### Crystals that contain zirconium: formation energy, elastic constant C11, volume per atom and elastic constant C12

The table lists the formation energy, elastic constant C11, volume per atom and elastic constant C12 of 9 crystals that contain zirconium. All values were calculated with r2SCAN in the unnamed plane-wave code.

| crystal | structure | formation energy (eV/atom) | C11 (GPa) | volume per atom (Å³) | C12 (GPa) |
|---|---|---|---|---|---|
| ZrHfTi2N4 | I-4m2 | -1.887 | 574.9 | 10.765 | 130 |
| ZrO2 | P4_2/nmc | -3.721 | 375.8 | 11.302 | 229 |
| ZrHf2TaN4 | I-4m2 | -1.666 | 637.6 | 11.435 | 121 |
| ZrCuN2 | P3m1 | -0.695 | 321.1 | 11.938 | 170 |
| Zr2BC | P-3m1 | -0.660 | 310.3 | 13.846 | 120 |
| Zr2RuC | P6_3/mmc | -0.588 | 301.6 | 15.612 | 94 |
| Zr2RuSi | P6_3/mmc | -0.277 | 111.9 | 18.926 | 140 |
| ZrS2 | fluorite | -1.531 | 237.7 | 20.407 | 48 |
| Zr12MnNiTe4 | P-62m | -0.596 | 199.7 | 21.248 | 86 |

Crystals with a higher formation energy mostly have a lower elastic constant C11. This is a trend, not a strict rule. ZrHf2TaN4 does not fit the trend when compared with ZrO2. It has the higher formation energy of the two (-1.666 eV/atom and -3.721 eV/atom). However, its elastic constant C11 is higher (637.6 GPa and 375.8 GPa). Zr2BC and ZrS2 do not follow the trend either. The elastic constant C11 of Zr2BC (310.3 GPa) is higher than the elastic constant C11 of ZrS2 (237.7 GPa). This is even though the formation energy of Zr2BC (-0.660 eV/atom) is higher than that of ZrS2 (-1.531 eV/atom). Of all the crystals, Zr2RuSi has the highest formation energy (-0.277 eV/atom). ZrO2 has the lowest formation energy (-3.721 eV/atom).

We cannot tell from these calculations whether every crystal here can be made. Some are only on paper.